### Computed values for point defects in crystals that contain zinc: distance to the site's neighbours and change in volume per atom

The table covers 12 point defects in crystals that contain zinc. Its columns give the distance to the site's neighbours and change in volume per atom, as calculated with SevenNet-l3i5 in SevenNet 0.13.0.

```
crystal    crystal structure                                             defect  mean distance to neighbours (Å)  change in volume (%)
Zn                       hcp                                           4.17% Cd                             2.91                  2.43
MgZnSe2                 P3m1                         Cl-doped, cell of 36 atoms                             2.75                  0.59
ZnCdSeS                 P3m1                                           12.5% In                             2.56                  1.70
ZnP2                  P2_1/c                                           6.25% Ag                             2.49                  0.66
MgZn5O6                 P3m1                         Cl-doped, cell of 36 atoms                             2.42                  3.36
Na6ZnSe4              P6_3mc                          S-doped, cell of 44 atoms                             2.40                 -0.68
ZnCdO2                  P3m1                          F-doped, cell of 36 atoms                             2.37                  1.51
ZnS                   P6_3mc                                           5.56% Ga                             2.34                  0.38
MgZnGe2O6                 R3                         Li-doped, cell of 40 atoms                             2.19                  0.38
MgZnO2                  P3m1  5.56% N, +2.4% biaxial strain in the (0001) plane                             2.01                 -0.24
Zn6SeS5                 P3m1                          B-doped, cell of 36 atoms                             2.00                 -2.52
ZnPt3O6                 Cmmm                         Co-doped, cell of 40 atoms                             1.99                 -0.95
```

Of the crystals in the table, Cl-doped MgZn5O6 has the largest change in volume per atom, at 3.36 %. B-doped Zn6SeS5 has the smallest, at -2.52 %. The distance to the site's neighbours and the change in volume per atom tend to rise together. A larger distance to the site's neighbours usually goes with a larger change in volume per atom. Cl-doped MgZnSe2 and Cl-doped MgZn5O6 are an exception. Cl-doped MgZnSe2 has the larger distance to the site's neighbours (2.75 Å against 2.42 Å). Yet its change in volume per atom is smaller, at 0.59 % against 3.36 %. The distance to the site's neighbours of S-doped Na6ZnSe4, 2.40 Å, is larger than the 2.19 Å of Li-doped MgZnGe2O6. Even so, the change in volume per atom of S-doped Na6ZnSe4 is smaller, at -0.68 % compared with 0.38 % for Li-doped MgZnGe2O6. This is also an exception.